### Computed Young's modulus, Debye temperature and elastic constant C13 of crystals of two elements

Listed below are 12 crystals of two elements with their Young's modulus, Debye temperature and elastic constant C13, all calculated with PBE in CP2K 2026.2.

| crystal | Young's modulus (GPa) | elastic Debye temperature (K) | C13 (GPa) |
|---|---|---|---|
| Ge3C (R3m) | 129.8 | 396.63 | 36.50 |
| YB2 (P6/mmm) | 349.1 | 781.58 | 80.09 |
| GePb (wurtzite) | 48.5 | 169.97 | 20.96 |
| CuIr (WC type) | 233.5 | 331.25 | 135.17 |
| NbRe2 (I4/mmm) | 333.0 | 371.03 | 212.94 |
| WPb2 (P6_422) | 79.0 | 167.44 | 77.55 |
| WP (WC type) | 361.3 | 466.06 | 171.44 |
| MnPd (P4/mmm) | 134.7 | 323.17 | 124.70 |
| Li3N (P6/mmm) | 85.5 | 764.87 | 6.53 |
| ZnCl2 (I-42d) | 13.5 | 157.99 | 7.31 |
| Li3Ag (I4/mmm) | 27.3 | 235.10 | 24.59 |
| TaTe4 (P4/mcc) | 47.2 | 167.87 | 8.79 |

Among all entries, NbRe2 shows the highest elastic constant C13 (212.94 GPa) and Li3N the lowest (6.53 GPa). In general, a higher elastic constant C13 goes with a higher Young's modulus in this table. Consider Li3Ag and Li3N. Although the elastic constant C13 of Li3Ag is higher (24.59 GPa against 6.53 GPa), its Young's modulus is lower: 27.3 GPa against 85.5 GPa.